The table lists the shear modulus and elastic constant C44 of 12 crystals of space group R3m, which we calculate with MACE-MPA-0 in MACE 0.3.16. Only the mean atomic mass derives from the formula itself, not from the calculations.

| crystal | mean atomic mass (u) | shear modulus (GPa) | C44 (GPa) |
|---|---|---|---|
| Al2CS | 24.5 | 56.0 | 39.2 |
| TiAlCN | 25.2 | 112.9 | 86.3 |
| Al5P3N2 | 25.6 | 41.1 | 38.3 |
| Si9Ge5 | 44.0 | 45.8 | 40.2 |
| GeS | 52.3 | 20.3 | 30.8 |
| CuGeAsS | 60.8 | 26.2 | 22.1 |
| WGeC2 | 70.1 | 68.4 | 61.0 |
| ZnAlSbSe | 73.3 | 22.2 | 19.6 |
| ZnHgS2 | 82.5 | 21.6 | 19.1 |
| Zr2Hf2N3 | 83.1 | 90.1 | 63.5 |
| HfTa2WC4 | 96.5 | 198.4 | 232.9 |
| GaBiSbAs | 118.8 | 13.4 | 22.7 |

A higher shear modulus largely goes together with a higher elastic constant C44, though not for every pair of crystals. Compared with GeS, CuGeAsS has a higher shear modulus (26.2 GPa against 20.3 GPa) but a lower elastic constant C44 (22.1 GPa against 30.8 GPa), contrary to the trend. The highest elastic constant C44 belongs to HfTa2WC4, with 232.9 GPa. At the other end, the elastic constant C44 of ZnHgS2 is lowest, with 19.1 GPa.